### Calculated values of density, volume per atom and formation energy for crystals that contain titanium

The table below lists the density, volume per atom and formation energy of 6 crystals that contain titanium, as they were calculated with r2SCAN+D3(BJ) in the unnamed code.

```
crystal	density (g/cm³)	volume per atom (Å³)	formation energy (eV/atom)
ZrTiO4 (Pmma)	4.4	12.8	-3.501
Ti3InN2 (P6_3/mmc)	6.4	12.5	-1.506
ZrTiS6 (Pm)	3.5	19.7	-1.374
Ti3GaN2 (P6_3/mmc)	5.8	11.6	-1.587
Ti2Al (P6_3/mmc)	4.2	16.1	-0.356
Ti2CuRu (P4/mmm)	7.7	14.1	-0.428
```

As a tendency, the formation energy increased along with the volume per atom across the table. One exception was ZrTiO4: its volume per atom was larger than that of Ti3InN2 (12.8 Å³ against 12.5 Å³), yet its formation energy, -3.501 eV/atom, was lower than the -1.506 eV/atom of Ti3InN2. Among the crystals of the table, ZrTiS6 had the largest volume per atom, at 19.7 Å³, and Ti3GaN2 the smallest, at 11.6 Å³.